For 16 crystals of space group R3m that contain selenium, the elastic constant C12, mean nearest-neighbour distance and elastic constant C33 given here were calculated with PET-MAD-S 1.6, using UPET. Such calculations leave open whether all of these crystals are accessible in practice. Some of them exist only as theoretical structures.

```
crystal	C12 (GPa)	mean nearest-neighbour distance (Å)	C33 (GPa)
TlBiTeSe	17.06	3.0936	35.4
NaSbTeSe	20.96	2.9878	43.8
NaBiTeSe	20.09	3.0400	45.1
NaAsTeSe	34.86	2.8478	52.6
SnPb3Te2Se2	23.35	3.1255	53.8
NaBiSeS	23.87	2.9000	56.6
CdPb3Te2Se2	36.26	3.0637	59.5
CdPbTeSe	38.98	2.9872	69.7
InCuSe2	45.40	2.4775	95.0
Zn6CdTe4Se3	32.32	2.5518	98.7
Hf4SeS7	26.34	2.5587	99.2
Zn4CdTeSe4	34.83	2.4960	106.3
Zn7Se3S4	46.34	2.3634	128.0
CuGeAsSe	48.36	2.3704	131.0
Zn3BeSeS3	49.95	2.2614	154.0
Be4CdSe2S3	42.98	2.1639	178.6
```

In general, a larger mean nearest-neighbour distance goes together with a lower elastic constant C33 in this set, although the relation is not strict. An exception is SnPb3Te2Se2 compared with NaSbTeSe: its mean nearest-neighbour distance is larger, 3.1255 Å against 2.9878 Å, yet its elastic constant C33, 53.8 GPa, is higher than the 43.8 GPa of NaSbTeSe. At the upper end of the mean nearest-neighbour distance values stands SnPb3Te2Se2, with 3.1255 Å. At the lower end stands Be4CdSe2S3, with 2.1639 Å. Going down the group in the series NaAsTeSe 2.8478 Å, NaSbTeSe 2.9878 Å, NaBiTeSe 3.0400 Å, the mean nearest-neighbour distance rises at each step.